In the table, calculated values of the elastic constant C44, lattice parameter a and density are given for 10 crystals of space group R-3m that contain carbon. The calculations were performed with the unnamed plane-wave code at the PBE level. The mean atomic mass is not a result of the calculations but follows directly from the chemical formula.

| crystal | C44 (GPa) | a (Å) | density (g/cm³) | mean atomic mass (u) |
|---|---|---|---|---|
| SiC | 119.0 | 3.097 | 3.001 | 20.05 |
| Sc2CN | 114.8 | 3.207 | 3.959 | 28.98 |
| Y2CN | 85.9 | 3.501 | 5.418 | 50.96 |
| GeC | 94.9 | 3.253 | 5.567 | 42.32 |
| ScNbC2 | 166.5 | 3.202 | 5.705 | 40.47 |
| SnC | 12.5 | 3.578 | 6.358 | 65.36 |
| In2CN | 67.7 | 3.343 | 7.809 | 63.91 |
| Nb5C2N3 | 172.8 | 3.138 | 7.982 | 53.06 |
| Zr3Ta2C5 | 208.1 | 3.254 | 9.446 | 69.56 |
| Ta5W2C7 | 216.2 | 3.147 | 14.625 | 96.89 |

Of all entries, Ta5W2C7 has the highest elastic constant C44 and SnC the lowest, with 216.2 GPa and 12.5 GPa respectively. A tendency is observed for the lattice parameter a to be smaller where the elastic constant C44 is higher. A departure from this tendency is seen for Zr3Ta2C5 and SiC. Although the elastic constant C44 of Zr3Ta2C5 (208.1 GPa) is higher than that of SiC (119.0 GPa), its lattice parameter a is larger, at 3.254 Å against 3.097 Å. Descending one group in the series SiC 119.0 GPa, GeC 94.9 GPa, SnC 12.5 GPa, with all other elements unchanged, leads to a lower elastic constant C44 at each step.